For this table we took 8 crystals of space group P6_3/mmc that contain sulfur and ran PET-OMat-S calculations in UPET to get their maximum zone-centre phonon frequency without LO shift and elastic constant C33.

| crystal | max. phonon at Γ, no LO shift (cm⁻¹) | C33 (GPa) |
|---|---|---|
| AlAuS2 | 483 | 305.8 |
| Ga2CS | 456 | 255.9 |
| AlInS3 | 431 | 141.8 |
| ScInS2 | 347 | 98.1 |
| BaHfS3 | 355 | 96.5 |
| BaZrS3 | 354 | 93.8 |
| BaNiS3 | 338 | 80.5 |
| NaLiS2 | 405 | 70.4 |

We saw elastic constant C33 follow maximum zone-centre phonon frequency without LO shift in the main, so that a higher maximum zone-centre phonon frequency without LO shift usually went with a higher elastic constant C33. One exception was NaLiS2 against ScInS2. NaLiS2 had the higher maximum zone-centre phonon frequency without LO shift (405 cm⁻¹ against 347 cm⁻¹), yet its elastic constant C33 was lower, 70.4 GPa against 98.1 GPa. We grouped together the 3 crystals that contain barium. Their elastic constant C33 averaged 90.3 GPa, while the other crystals averaged 174.4 GPa.